### Crystals that contain indium: maximum zone-centre phonon frequency without LO shift, minimum optical phonon frequency, effective electron mass and formation energy

This table summarizes maximum zone-centre phonon frequency without LO shift, minimum optical phonon frequency, effective electron mass and formation energy of 9 crystals that contain indium, as computed at the r2SCAN level with VASP 6.6.1.

| crystal | max. phonon at Γ, no LO shift (cm⁻¹) | min. optical phonon at Γ (cm⁻¹) | electron mass (mₑ) | formation energy (eV/atom) |
|---|---|---|---|---|
| GaInN2 (R-3m) | 590.8 | 136.17 | 0.255 | -0.0196 |
| AlGa2InSb4 (Pmm2) | 325.9 | 35.43 | 0.035 | -0.2266 |
| GaInP2 (P-4m2) | 345.5 | 82.20 | 0.109 | -0.4162 |
| AlGaInP3 (P3m1) | 438.5 | 62.98 | 0.144 | -0.5129 |
| KIn3P2Te2 (P-4m2) | 306.8 | 14.78 | 0.134 | -0.5371 |
| Y3In2N5 (Immm) | 587.3 | 86.88 | 0.176 | -1.1781 |
| Sc3In2N5 (Immm) | 618.0 | 113.18 | 0.342 | -1.2816 |
| Sc2InN3 (P-3m1) | 631.8 | 124.28 | 0.539 | -1.4369 |
| InSb2BrO4 (P4/mmm) | 569.4 | 57.60 | 0.258 | -1.5056 |

Among all entries, Sc2InN3 has the largest effective electron mass at 0.539 mₑ, while AlGa2InSb4 has the smallest at 0.035 mₑ. A higher maximum zone-centre phonon frequency without LO shift mostly goes with a larger effective electron mass, though not in every case. For GaInN2 and InSb2BrO4, the trend is reversed: 590.8 cm⁻¹ against 569.4 cm⁻¹ in maximum zone-centre phonon frequency without LO shift, but 0.255 mₑ against 0.258 mₑ in effective electron mass, so the effective electron mass of GaInN2 is smaller. Among the 4 crystals that contain nitrogen, the mean effective electron mass is 0.328 mₑ. For all others it is 0.136 mₑ.